How crystals of space group C2/m differ in volume per atom, density and density of states near the Fermi level

Collected below are 10 crystals of space group C2/m and their volume per atom, density and density of states near the Fermi level, each value the result of a PBE+D3(BJ) calculation in VASP 6.6.1.

| crystal | volume per atom (Å³) | density (g/cm³) | DOS within 0.2 eV of the Fermi level (states/eV per atom) |
|---|---|---|---|
| NbSbF8 | 14.8 | 4.1 | 0.26 |
| ZrSnS4 | 22.4 | 4.2 | 0.09 |
| ZnSe3N | 19.5 | 5.4 | 0.24 |
| Ga2Te2Se | 26.1 | 6.0 | 0.34 |
| TaSnSe2S2 | 22.9 | 6.3 | 0.34 |
| NbPt2S6 | 18.8 | 6.6 | 0.55 |
| Te | 31.4 | 6.8 | 0.52 |
| InSb | 26.4 | 7.4 | 0.52 |
| VPtSe4 | 20.0 | 7.8 | 0.40 |
| TaPtTe4 | 26.1 | 9.4 | 0.61 |

By and large, the higher the density of states near the Fermi level, the higher the density. The tendency has exceptions, among them NbPt2S6 and VPtSe4. Although the density of states near the Fermi level of NbPt2S6 is higher, at 0.55 states/eV per atom against 0.40 states/eV per atom, its density is lower: 6.6 g/cm³ against 7.8 g/cm³. Looking at density alone, TaPtTe4 leads with 9.4 g/cm³, and NbSbF8 trails with 4.1 g/cm³.